### Maximum atomic spin moment, product of resistivity and mean free path, Drude plasma energy and volume per atom of crystals that contain iridium

Values of maximum atomic spin moment, product of resistivity and mean free path, Drude plasma energy and volume per atom for 8 crystals that contain iridium. They were calculated in VASP 6.6.1 with PBE.

```
crystal,structure,max. spin moment of an atom (μB),resistivity × mean free path (×10⁻¹⁶ Ω m²),Drude plasma energy (eV),volume per atom (Å³)
CoIr,P4/mmm,0.9,4.39,7.595,12.61
Co2Ir,I4/mmm,1.5,4.77,6.348,12.20
Co3Ir,Cu3Au type,1.6,4.83,6.593,11.90
Co2RhIr,R-3m,1.7,4.43,7.089,12.86
Co3Ir,Imm2,1.7,7.71,4.928,11.95
CoCuAgIr,P3m1,1.8,8.16,5.818,14.03
CoIr3,Imm2,1.9,6.57,5.939,13.85
FeIr3,Cu3Au type,2.8,6.29,6.025,14.01
```

The maximum atomic spin moment follows the volume per atom in most cases. A larger volume per atom tends to mean a larger maximum atomic spin moment. An example that breaks the trend is CoIr, whose volume per atom of 12.61 Å³ is larger than the 11.90 Å³ of Co3Ir (Cu3Au type), but whose maximum atomic spin moment of 0.9 μB is smaller than the 1.6 μB of Co3Ir (Cu3Au type). The largest maximum atomic spin moment is that of FeIr3, at 2.8 μB. The smallest maximum atomic spin moment is that of CoIr, at 0.9 μB. CoCuAgIr and FeIr3 have nearly the same volume per atom, 14.03 Å³ and 14.01 Å³. Their maximum atomic spin moment differs clearly: 1.8 μB for CoCuAgIr, 2.8 μB for FeIr3.